The table lists the electron affinity and band gap of 7 films with (100) faces, as calculated at the PBEsol+D3 level with GPAW. All structures had been relaxed previously, using PBE.

```
crystal        crystal structure   film  electron affinity (eV)  band gap (eV)
GaAlP2(100)                P-4m2  9.7 Å                     4.6           0.96
In3Sb2As(100)               Imm2  4.6 Å                     3.6           1.21
GaAlN2(100)               Pmn2_1  9.5 Å                     3.6           2.33
Ga3Sb2P(100)               I-4m2  8.5 Å                     4.3           0.33
GaIn4As5(100)               Imm2  8.6 Å                     4.0           0.90
BaS2(100)                   Cmmm  4.3 Å                     2.3           1.70
In3AsP2(100)               I-4m2  4.3 Å                     3.5           1.68
```

The electron affinity and the band gap are found to change in opposite directions in most cases. Not every pair fits. For GaAlN2(100) the electron affinity is 3.6 eV and the band gap is 2.33 eV. For In3AsP2(100) they are 3.5 eV and 1.68 eV. The band gap of GaAlN2(100) is larger, although its electron affinity is larger.